## C-axis Drude plasma energy and volume per atom of crystals that contain ruthenium

The table below lists c-axis Drude plasma energy and volume per atom for 9 crystals that contain ruthenium. All values were calculated with r2SCAN in VASP.

```json
[
  {"crystal": "Ru3WSi2", "structure": "P4/mmm", "c-axis Drude plasma energy (eV)": 3.6, "volume per atom (Å³)": 13.13},
  {"crystal": "Ti2AlRu3", "structure": "P4/mmm", "c-axis Drude plasma energy (eV)": 4.8, "volume per atom (Å³)": 14.07},
  {"crystal": "TiCuRuW", "structure": "P4mm", "c-axis Drude plasma energy (eV)": 2.2, "volume per atom (Å³)": 14.29},
  {"crystal": "AlRu3W2", "structure": "P4/mmm", "c-axis Drude plasma energy (eV)": 4.4, "volume per atom (Å³)": 14.30},
  {"crystal": "Ti2CuRu", "structure": "P4mm", "c-axis Drude plasma energy (eV)": 4.4, "volume per atom (Å³)": 14.45},
  {"crystal": "PtRu", "structure": "WC type", "c-axis Drude plasma energy (eV)": 6.6, "volume per atom (Å³)": 14.45},
  {"crystal": "TaAlRhRu", "structure": "P4mm", "c-axis Drude plasma energy (eV)": 5.2, "volume per atom (Å³)": 14.56},
  {"crystal": "TaAl2Ru", "structure": "I-4m2", "c-axis Drude plasma energy (eV)": 6.1, "volume per atom (Å³)": 15.11},
  {"crystal": "TiTa2Ru3", "structure": "P4/mmm", "c-axis Drude plasma energy (eV)": 5.8, "volume per atom (Å³)": 15.31}
]
```

Crystals with a larger volume per atom tend to have a higher c-axis Drude plasma energy as well. For TiTa2Ru3 and PtRu the pattern is reversed: TiTa2Ru3 leads in volume per atom (15.31 Å³ against 14.45 Å³), yet its c-axis Drude plasma energy is lower (5.8 eV against 6.6 eV).